Listed below are Young's modulus and elastic constant C11 of 14 crystals of space group R-3m. All values were calculated with SevenNet-l3i5 using SevenNet 0.13.0.

```
crystal      Young's modulus (GPa)  C11 (GPa)
ZrHf                          64.9     133.69
Hf2CO                        198.5     348.93
Zr2Hf2TiO10                  247.1     357.32
LiAlTe2                       45.6      66.75
ScAuO2                        96.7     171.95
TlCu3O2                       22.4      65.58
LaTaSe2O2                     91.3     139.44
NiIrSi4                       42.6     155.41
Hf4VC5                       408.6     461.21
Zr2Hf2TiS10                  115.2     283.22
LiDy4MnCd2                    32.8      76.61
TiSnC2                       309.9     417.79
FePdSi4                       50.1     157.88
Hf2Ti6C5                     213.1     287.86
```

Young's modulus ranges from 22.4 GPa for TlCu3O2 to 408.6 GPa for Hf4VC5. Where the Young's modulus is higher, the elastic constant C11 is mostly higher too. An exception is ZrHf. Its Young's modulus, 64.9 GPa, is higher than that of NiIrSi4, 42.6 GPa, but its elastic constant C11, 133.69 GPa, is lower than the 155.41 GPa of NiIrSi4. Averaged over the 4 crystals that contain carbon, the Young's modulus is 282.5 GPa, against 80.9 GPa for the rest.